The table lists the band gaps on the k-point mesh of 17 crystals that contain oxygen, calculated with r2SCAN in VASP 6.6.1. Structural relaxation had been performed beforehand with PBE+U. Zero stands for any gap under 0.1 eV. The mean atomic mass in the table was obtained directly from the formula and not from the calculations.

| crystal | gap on the k-point mesh (eV) | mean atomic mass (u) |
|---|---|---|
| MnAlHg2O5 (Ima2) | 0.00 | 62.57 |
| Ba3Cr2WO9 (P6_3/mmc) | 2.06 | 56.25 |
| BaTmMn2O6 (Pmn2_1) | 0.00 | 51.21 |
| BaDyFe4O7 (P2_1) | 0.13 | 48.86 |
| Sr3CoRu2O9 (P-1) | 0.31 | 44.53 |
| Ca3LuNiO6 (R-3c) | 0.00 | 40.90 |
| MnZn2O3 (Immm) | 0.29 | 38.95 |
| NaCrSnO4 (Imma) | 2.07 | 36.81 |
| Cr3Ni9O16 (P-4m2) | 0.00 | 33.58 |
| Cr2Fe3NiO8 (C2/m) | 0.00 | 32.73 |
| Ca4NiMoO8 (Cmmm) | 1.22 | 31.64 |
| SrCr4O9 (Pmmn) | 0.21 | 31.40 |
| VMn2CrO6 (P2_1/m) | 0.23 | 30.88 |
| V3CuO7 (R-3) | 0.00 | 29.85 |
| Li5Cr2Ni5O12 (C2) | 0.00 | 26.01 |
| Mn2S3O9 (P6_3/m) | 0.53 | 25.00 |
| Li4Fe3CoO8 (C2/m) | 0.78 | 23.89 |

We found no systematic connection between the mean atomic mass and the band gap on the k-point mesh here. Despite a similar mean atomic mass, 31.64 u for Ca4NiMoO8 and 31.40 u for SrCr4O9, their band gap on the k-point mesh differed markedly, at 1.22 eV and 0.21 eV.

Calculations of this kind did not establish whether all of these crystals can be made, and some exist only on paper.